Calculated density of states near the Fermi level, formation energy and lattice parameter a for crystals of space group P4mm that contain rhodium

Calculations with PBE in CP2K gave the density of states near the Fermi level, formation energy and lattice parameter a listed here. The table holds 6 crystals of space group P4mm that contain rhodium. Note on the mass column: it is taken from the formula, not from the calculations.

| crystal | DOS within 0.2 eV of the Fermi level (states/eV per atom) | formation energy (eV/atom) | mean atomic mass (u) | a (Å) |
|---|---|---|---|---|
| HfAlCoRh | 0.56 | -0.708 | 91.83 | 3.144 |
| Al2CuRh | 0.44 | -0.494 | 55.10 | 3.268 |
| TaAlCoRh | 0.67 | -0.579 | 92.44 | 2.857 |
| Al3NiRhIr | 0.44 | -0.862 | 72.46 | 2.987 |
| TiAlCoRh | 0.65 | -0.720 | 59.17 | 3.035 |
| NbAlCoRh | 0.68 | -0.548 | 70.43 | 2.855 |

- The largest lattice parameter a in the table belongs to Al2CuRh. The smallest belongs to NbAlCoRh.
- Compare lattice parameter a and density of states near the Fermi level. In most cases, the crystal with the larger lattice parameter a has the lower density of states near the Fermi level.
- Compare HfAlCoRh with Al3NiRhIr. HfAlCoRh has the larger lattice parameter a: 3.144 Å against 2.987 Å. Its density of states near the Fermi level is higher, though: 0.56 states/eV per atom against 0.44 states/eV per atom.